The table lists the maximum atomic spin moments of 8 crystals of space group Pc, calculated with LDA in SIESTA 5.4.2. Crystal structures were relaxed beforehand with PBEsol. The mean atomic mass is not a calculated result. It follows from the chemical formula.

```json
[
  {"crystal": "VMoSe4", "max. spin moment of an atom (μB)": 1.33, "mean atomic mass (u)": 77.13},
  {"crystal": "HfVS4", "max. spin moment of an atom (μB)": 1.15, "mean atomic mass (u)": 59.61},
  {"crystal": "HfVSe4", "max. spin moment of an atom (μB)": 1.35, "mean atomic mass (u)": 90.89},
  {"crystal": "HfVO4", "max. spin moment of an atom (μB)": 0.95, "mean atomic mass (u)": 48.90},
  {"crystal": "VSnSe4", "max. spin moment of an atom (μB)": 1.25, "mean atomic mass (u)": 80.92},
  {"crystal": "ZrVSe4", "max. spin moment of an atom (μB)": 1.34, "mean atomic mass (u)": 76.34},
  {"crystal": "Mn2Fe2CoNiPt2", "max. spin moment of an atom (μB)": 2.69, "mean atomic mass (u)": 91.17},
  {"crystal": "ZrVS4", "max. spin moment of an atom (μB)": 1.13, "mean atomic mass (u)": 45.07}
]
```

Crystals with a larger maximum atomic spin moment tend to have a higher mean atomic mass. Counter to this, ZrVSe4 combines a larger maximum atomic spin moment than VSnSe4 (1.34 μB against 1.25 μB) with a lower mean atomic mass (76.34 u against 80.92 u). Of the crystals listed, Mn2Fe2CoNiPt2 has the largest maximum atomic spin moment (2.69 μB) and HfVO4 the smallest (0.95 μB). In the series HfVO4 0.95 μB, HfVS4 1.15 μB, HfVSe4 1.35 μB, only one element changes, descending its group, and the maximum atomic spin moment rises at every step.